For 6 crystals of space group I2_12_12_1, we calculated the lattice parameter a, density and lattice parameter b with rev-vdW-DF2, using CP2K, and collect the results in the following table. Unlike the other columns, the mean atomic mass does not come from the calculations but simply from the formula.

```
crystal,mean atomic mass (u),a (Å),density (g/cm³),b (Å)
LiGaSeS,46.92,5.65,3.55,5.80
LaZrNO2,55.23,5.90,6.44,5.89
LiInSeS,58.20,5.77,3.91,5.93
InCuTeS,84.51,5.90,5.35,5.95
InAgTeS,95.59,6.06,5.40,6.36
InAuTeS,117.86,6.09,6.76,6.12
```

The largest lattice parameter a in the table belongs to InAuTeS, with 6.09 Å, and the smallest lattice parameter a to LiGaSeS, with 5.65 Å. In most cases, a larger lattice parameter a goes together with a higher mean atomic mass. A comparison of LaZrNO2 with LiInSeS runs against this tendency: LaZrNO2 has a larger lattice parameter a (5.90 Å against 5.77 Å), and yet its mean atomic mass, 55.23 u, is lower than the 58.20 u of LiInSeS.